For 10 films that contain lead, the band gap, mean nearest-neighbour distance and work function given here were computed with LDA, using Quantum ESPRESSO 7.5.

\begin{tabular}{lrrrrr}
\hline
crystal & crystal structure & film & band gap (eV) & mean nearest-neighbour distance (Å) & work function (eV) \\
\hline
Pb2TeSe(11-20) & R-3m & 6.6 Å & 0.00 & 2.985 & 4.7 \\
GePb(11-20) & R-3m & 3.4 Å & 0.00 & 2.667 & 4.4 \\
Pb5SeS4(100) & I4/mmm & 6.3 Å & 0.00 & 2.769 & 4.6 \\
RhPb(10-11) & P6/mmm & 4.3 Å & 0.00 & 2.659 & 4.5 \\
SnPb4Se5(100) & I4/mmm & 6.4 Å & 0.00 & 2.827 & 4.3 \\
Pb2SeS(010) & C2/m & 10.5 Å & 0.00 & 2.844 & 4.6 \\
NaTl3Pb2(110) & – & 8 Å, Pb at the surface & 0.00 & 3.226 & 4.1 \\
AlCo2Pb2(10-10) & P-3m1 & 3.5 Å & 0.00 & 2.430 & 4.6 \\
Cu3Pt3Sn4Pb2(10-10) & – & 11 Å, Pb at the surface & 0.00 & 2.621 & 4.2 \\
CaZrAl2Pb2(100) & I4mm & 6.4 Å & 0.00 & 2.930 & 3.9 \\
\hline
\end{tabular}

The mean nearest-neighbour distance ranges from 2.430 Å for AlCo2Pb2(10-10) to 3.226 Å for NaTl3Pb2(110). Plotted against each other, the mean nearest-neighbour distance and the work function of these crystals scatter without a clear trend.